The following table gives calculated values for 12 point defects in crystals that contain indium. The substitution energy and change in volume per atom were computed with SevenNet-l3i5, and all runs were performed with SevenNet.

| crystal | crystal structure | defect | substitution energy (eV) | change in volume (%) |
|---|---|---|---|---|
| AlIn2N3 | P3m1 | O-doped, cell of 36 atoms | -2.1 | 1.051 |
| Li2InNi | F-43m | Au-doped, cell of 32 atoms | -0.5 | 0.685 |
| GaInCuAgSe4 | I-4 | Cd-doped, cell of 32 atoms | -0.5 | 2.526 |
| InSb | zinc blende | Gd-doped, cell of 32 atoms | -0.4 | 0.843 |
| AlGa2InSb4 | Pmm2 | Te-doped, cell of 32 atoms | -0.3 | 0.486 |
| AlInO2 | P6_3/mmc | Cd-doped, cell of 32 atoms | -0.1 | -0.310 |
| InCuSe2 | I-42d | Mn-doped, cell of 32 atoms | 0.0 | 1.435 |
| Ga3InN4 | P-43m | Zn-doped, cell of 32 atoms | 0.2 | -1.645 |
| Zr3InN2 | P6_3/mmc | P-doped, cell of 36 atoms | 1.4 | 2.055 |
| CuInS2 | I-42d | Ir-doped, cell of 32 atoms | 2.3 | 0.538 |
| Sc2InN3 | Immm | C-doped, cell of 30 atoms | 2.4 | 0.426 |
| In2Si2O7 | Fd-3m | As-doped, cell of 44 atoms | 7.1 | 4.733 |

The highest substitution energy in the table belongs to As-doped In2Si2O7 (7.1 eV), the lowest to O-doped AlIn2N3 (-2.1 eV). A comparison of substitution energy and change in volume per atom across the table reveals no clear trend. A distinction can be drawn between the 3 crystals that contain aluminium, with a mean substitution energy of -0.8 eV, and the rest, with 1.3 eV. The defect energies are stated for neutral defects, with atoms exchanged with the pure elements.